The table below lists minimum direct gap and effective electron mass for 17 crystals that contain hydrogen, all calculated with r2SCAN+D3(BJ) in GPAW 26.7.0.

\begin{tabular}{lrr}
\hline
crystal & minimum direct gap (eV) & electron mass (mₑ) \\
\hline
SnH4N2F2 (C2/m) & 3.891 & 0.41 \\
BaP2H4O4 (Ccce) & 5.699 & 0.72 \\
ScH4NF4 (I4/mcm) & 6.875 & 0.59 \\
Mg3H4O5 (P-3m1) & 4.992 & 0.46 \\
K2CaH2Br2 (P4/mmm) & 4.044 & 0.83 \\
HCl (Cmc2\_1) & 6.477 & 0.46 \\
Rb2CaH2Cl2 (P4/mmm) & 4.221 & 0.90 \\
H2Se (P4\_2nm) & 4.134 & 0.30 \\
Au5HI4 (I4/mmm) & 0.315 & 0.28 \\
ZnH6C2 (P2\_1/c) & 4.919 & 0.77 \\
HSe (P4\_12\_12) & 2.990 & 0.89 \\
H2O (P4\_2nm) & 6.526 & 0.46 \\
SnH9C3Cl (P2\_1/m) & 5.223 & 0.58 \\
Si2H2O3 (R-3) & 7.066 & 1.29 \\
Ge2H2O3 (R-3) & 5.239 & 0.87 \\
TeH2O3 (P1) & 4.242 & 0.83 \\
H2S (P4\_2nm) & 5.132 & 0.72 \\
\hline
\end{tabular}

- Looking at the effective electron mass, Si2H2O3 sits at the top with 1.29 mₑ, while Au5HI4 is at the bottom with 0.28 mₑ.
- In this table, the minimum direct gap and the effective electron mass show no clear relation to each other.
- In the series H2O 0.46 mₑ, H2S 0.72 mₑ, H2Se 0.30 mₑ, only one element changes, moving down its group, but the effective electron mass does not change in one direction throughout.

Whether all of these crystals can be made is not something these calculations show. A few of them exist only on paper.